## The elastic constant C11 and lattice parameter c of crystals with the rutile structure

Using the unnamed code at the r2SCAN+D3(BJ)-ATM level, we obtain the elastic constant C11 and lattice parameter c for 6 crystals with the rutile structure. The table below summarizes them.

```
crystal  C11 (GPa)   c (Å)
SnO2           257  3.1975
GeO2           333  2.8676
SiO2           460  2.6660
IrO2           341  3.1589
HfO2           287  3.2175
VO2            325  2.8265
```

For the elastic constant C11, SiO2 marks the upper end of the table at 460 GPa, and SnO2 marks the lower end at 257 GPa. On the whole, the lattice parameter c falls as the elastic constant C11 rises, although the trend admits exceptions. One exception concerns IrO2 and VO2: IrO2 has the higher elastic constant C11, 341 GPa compared with 325 GPa, but its lattice parameter c, 3.1589 Å, is larger than the 2.8265 Å of VO2. In the series SiO2 460 GPa, GeO2 333 GPa, SnO2 257 GPa, one element descends its group and the elastic constant C11 declines with every substitution.